**Lattice thermal conductivity at 300 K, band gap and mean nearest-neighbour distance in a set of crystals of space group P-4m2 that contain selenium**

We used VASP with r2SCAN to calculate the lattice thermal conductivity at 300 K, band gap and mean nearest-neighbour distance of 6 crystals of space group P-4m2 that contain selenium. The table shows what came out. The mean atomic mass in the table is not a calculated result, since it follows directly from the formula.

```
crystal   lattice thermal conductivity at 300 K (W/(m K))  mean atomic mass (u)  band gap (eV)  mean nearest-neighbour distance (Å)
Cd2TeSe                                               4.8                   108            0.9                                2.719
MgCdSe2                                               8.1                    74            2.0                                2.594
BeCdSe2                                              10.7                    70            2.0                                2.374
Mg2SeS                                               20.8                    40            3.5                                2.488
MgBeSe2                                              24.7                    48            3.3                                2.352
Be4Te3Se                                             40.5                    62            2.3                                2.385
```

Looking at the lattice thermal conductivity at 300 K, the two ends are Be4Te3Se (40.5 W/(m K)) and Cd2TeSe (4.8 W/(m K)). Crystals with a higher mean atomic mass mostly have a lower lattice thermal conductivity at 300 K.

This does not hold for Be4Te3Se and Mg2SeS, though: the mean atomic mass of Be4Te3Se is higher (62 u compared with 40 u), yet its lattice thermal conductivity at 300 K is higher than that of Mg2SeS (40.5 W/(m K) compared with 20.8 W/(m K)). For the 3 crystals in the table that contain cadmium, the mean lattice thermal conductivity at 300 K comes to 7.9 W/(m K). For all the others it is 28.7 W/(m K).